Volume per atom and Debye temperature for a set of crystals that contain tantalum

The table below lists the volume per atom and Debye temperature of 14 crystals that contain tantalum, all calculated at the PBE level with VASP.

```json
[
  {"crystal": "Ta2VB6", "structure": "R-3m", "volume per atom (Å³)": 8.9, "elastic Debye temperature (K)": 727},
  {"crystal": "Ti2TaB6", "structure": "R-3m", "volume per atom (Å³)": 8.8, "elastic Debye temperature (K)": 930},
  {"crystal": "TaNbN2", "structure": "Pc", "volume per atom (Å³)": 10.9, "elastic Debye temperature (K)": 681},
  {"crystal": "TaPO", "structure": "P2_1/c", "volume per atom (Å³)": 14.5, "elastic Debye temperature (K)": 282},
  {"crystal": "TaNb3Sb4", "structure": "Pmm2", "volume per atom (Å³)": 21.4, "elastic Debye temperature (K)": 304},
  {"crystal": "TaNb", "structure": "P4/nmm", "volume per atom (Å³)": 18.2, "elastic Debye temperature (K)": 260},
  {"crystal": "Ta3Mo", "structure": "Fm-3m", "volume per atom (Å³)": 17.5, "elastic Debye temperature (K)": 266},
  {"crystal": "TaAl12", "structure": "Im-3", "volume per atom (Å³)": 17.3, "elastic Debye temperature (K)": 322},
  {"crystal": "TaW", "structure": "Cmmm", "volume per atom (Å³)": 17.0, "elastic Debye temperature (K)": 267},
  {"crystal": "TaVN2", "structure": "Pmm2", "volume per atom (Å³)": 9.9, "elastic Debye temperature (K)": 713},
  {"crystal": "TaMnAlRh", "structure": "F-43m", "volume per atom (Å³)": 14.1, "elastic Debye temperature (K)": 448},
  {"crystal": "HfTaNb2C4", "structure": "Cmmm", "volume per atom (Å³)": 11.5, "elastic Debye temperature (K)": 639},
  {"crystal": "TaMo", "structure": "Cmmm", "volume per atom (Å³)": 16.9, "elastic Debye temperature (K)": 312},
  {"crystal": "TaAl", "structure": "Cmmm", "volume per atom (Å³)": 16.8, "elastic Debye temperature (K)": 326}
]
```

- The Debye temperature is highest for Ti2TaB6, with 930 K, and lowest for TaNb, with 260 K.
- In most cases, the crystal with the higher Debye temperature of a given pair is the one with the smaller volume per atom.
- The tendency does not hold for TaAl12 and TaPO. Although the Debye temperature of TaAl12 is higher (322 K as against 282 K), its volume per atom of 17.3 Å³ is larger than the 14.5 Å³ of TaPO.
- A similar departure is seen for TaNb3Sb4 relative to Ta3Mo: with a Debye temperature of 304 K against 266 K, TaNb3Sb4 has the higher value, and yet its volume per atom is larger, 21.4 Å³ compared with 17.5 Å³ for Ta3Mo.